Here we turn to 11 crystals of the WC type. Their lattice parameter c, Fermi velocity and maximum atomic spin moment, as calculated with PBEsol in the unnamed code, are listed in the table that follows.

| crystal | c (Å) | mean Fermi velocity (×10⁵ m/s) | max. spin moment of an atom (μB) |
|---|---|---|---|
| TiAl | 4.6152 | 2.948 | 0.05 |
| AuIr | 4.7090 | 3.234 | 0.28 |
| CuRh | 4.2439 | 2.924 | 0.36 |
| CoPt | 4.2099 | 3.762 | 1.93 |
| CoPd | 4.1908 | 3.430 | 1.96 |
| ErNb | 5.1776 | 1.163 | 2.49 |
| ErTa | 5.1694 | 1.089 | 2.50 |
| CoAg | 4.4811 | 3.046 | 1.78 |
| TiAu | 4.5422 | 2.294 | 0.47 |
| ErHf | 5.2332 | 0.975 | 2.47 |
| ErV | 4.8658 | 0.944 | 2.44 |

In the table, CoPt has the highest Fermi velocity and ErV the lowest, with values of 3.762 ×10⁵ m/s and 0.944 ×10⁵ m/s respectively. On the whole, crystals with a higher Fermi velocity tend to have a smaller lattice parameter c, although the trend is not without exceptions. AuIr is one case that doesn't fit. Its Fermi velocity of 3.234 ×10⁵ m/s is higher than the 2.924 ×10⁵ m/s of CuRh. Its lattice parameter c of 4.7090 Å is larger than the 4.2439 Å of CuRh. If we separate out the 4 crystals that contain erbium, their mean Fermi velocity comes to 1.043 ×10⁵ m/s, compared with 3.091 ×10⁵ m/s for the others.